**Maximum atomic orbital moment and maximum atomic spin moment of point defects in crystals that contain oxygen**

Take 11 point defects in crystals that contain oxygen. Their maximum atomic orbital moment and maximum atomic spin moment were worked out with PBEsol+SOC in VASP, and that is what the table shows. The starting point is a set of structures relaxed with r2SCAN, a different method from the one behind these results.

```json
[
  {"crystal": "CaO", "crystal structure": "rock salt", "defect": "3.7% Ge", "max. orbital moment of an atom (μB)": 0.165, "max. spin moment of an atom (μB)": 0.66},
  {"crystal": "YTaO4", "crystal structure": "P2/c", "defect": "Ru-doped, cell of 24 atoms", "max. orbital moment of an atom (μB)": 0.046, "max. spin moment of an atom (μB)": 1.85},
  {"crystal": "LiNbO3", "crystal structure": "R-3", "defect": "Ru-doped, cell of 40 atoms", "max. orbital moment of an atom (μB)": 0.034, "max. spin moment of an atom (μB)": 1.83},
  {"crystal": "Ba2ZrO4", "crystal structure": "I4/mmm", "defect": "V-doped, cell of 35 atoms", "max. orbital moment of an atom (μB)": 0.026, "max. spin moment of an atom (μB)": 0.90},
  {"crystal": "VO2", "crystal structure": "P4_2/mnm", "defect": "Lu-doped, cell of 24 atoms", "max. orbital moment of an atom (μB)": 0.023, "max. spin moment of an atom (μB)": 1.02},
  {"crystal": "La2O3", "crystal structure": "P-3m1", "defect": "5.56% Si", "max. orbital moment of an atom (μB)": 0.019, "max. spin moment of an atom (μB)": 0.45},
  {"crystal": "BiVO4", "crystal structure": "I4_1/a", "defect": "W-doped, cell of 24 atoms", "max. orbital moment of an atom (μB)": 0.012, "max. spin moment of an atom (μB)": 0.31},
  {"crystal": "ZrO2", "crystal structure": "Pca2_1", "defect": "25% Cd", "max. orbital moment of an atom (μB)": 0.007, "max. spin moment of an atom (μB)": 0.45},
  {"crystal": "Al2O3", "crystal structure": "R-3c", "defect": "Te-doped, cell of 40 atoms", "max. orbital moment of an atom (μB)": 0.005, "max. spin moment of an atom (μB)": 0.42},
  {"crystal": "CaWO4", "crystal structure": "I4_1/a", "defect": "Ti-doped, cell of 24 atoms", "max. orbital moment of an atom (μB)": 0.004, "max. spin moment of an atom (μB)": 0.50},
  {"crystal": "BeO", "crystal structure": "wurtzite", "defect": "middle pair of P dopants, cell of 32 atoms", "max. orbital moment of an atom (μB)": 0.001, "max. spin moment of an atom (μB)": 0.33}
]
```

There is a tendency here: where the maximum atomic spin moment is larger, the maximum atomic orbital moment is usually larger too. An exception is Ti-doped CaWO4: its maximum atomic spin moment is larger than that of W-doped BiVO4 (0.50 μB against 0.31 μB), yet its maximum atomic orbital moment is smaller (0.004 μB against 0.012 μB). Of all the crystals here, the maximum atomic spin moment is largest for Ru-doped YTaO4 (1.85 μB) and smallest for W-doped BiVO4 (0.31 μB).